**Point defects in crystals that contain silicon: maximum shift of a host atom, defect formation energy and outward shift of the neighbours**

The table below gives maximum shift of a host atom, defect formation energy and outward shift of the neighbours for 7 point defects in crystals that contain silicon, all calculated with SevenNet-0 using SevenNet.

<table>
<tr><th>crystal</th><th>crystal structure</th><th>defect</th><th>max. shift of a host atom (Å)</th><th>defect formation energy (eV)</th><th>mean outward shift of neighbours (Å)</th></tr>
<tr><td>Si2N2O</td><td>Cmc2_1</td><td>O vacancy, cell of 29 atoms</td><td>0.282</td><td>6.661</td><td>−0.271</td></tr>
<tr><td>Si</td><td>I-43m</td><td>Si vacancy (site 3 of 4), cell of 45 atoms</td><td>0.254</td><td>2.034</td><td>−0.221</td></tr>
<tr><td>Si2GeSn3</td><td>P3m1</td><td>Ge-on-Sn antisite (next to 3 Si and 1 Sn), cell of 24 atoms</td><td>0.175</td><td>−0.153</td><td>−0.137</td></tr>
<tr><td>TiSiC2</td><td>P3m1</td><td>Ti-on-Si antisite (site 2 of 2), −1.5% biaxial strain in the (0001) plane, cell of 32 atoms</td><td>0.118</td><td>0.266</td><td>0.115</td></tr>
<tr><td>TiSi2</td><td>Fddd</td><td>Si-on-Ti antisite, cell of 36 atoms</td><td>0.088</td><td>1.100</td><td>0.054</td></tr>
<tr><td>Si3Ge3N8</td><td>R-3m</td><td>Si-on-Ge antisite, cell of 28 atoms</td><td>0.072</td><td>−2.369</td><td>−0.068</td></tr>
<tr><td>Si7Ge</td><td>Pm</td><td>Ge-on-Si antisite (site 1 of 7), cell of 32 atoms</td><td>0.051</td><td>−0.032</td><td>0.047</td></tr>
</table>

The highest defect formation energy in the table belongs to the O vacancy in Si2N2O (6.661 eV), the lowest to the Si-on-Ge antisite in Si3Ge3N8 (−2.369 eV). Where the maximum shift of a host atom is larger, the defect formation energy is usually higher too. One case against the trend: for the Ge-on-Sn antisite in Si2GeSn3 the maximum shift of a host atom is 0.175 Å and the defect formation energy is −0.153 eV, for the Si-on-Ti antisite in TiSi2 the maximum shift of a host atom is 0.088 Å and the defect formation energy is 1.100 eV. The larger maximum shift of a host atom here comes with the lower defect formation energy. The 3 crystals that contain germanium have a mean defect formation energy of −0.851 eV. The others average 2.515 eV. For the defects, I used the neutral state and the pure elements as the source and sink of atoms.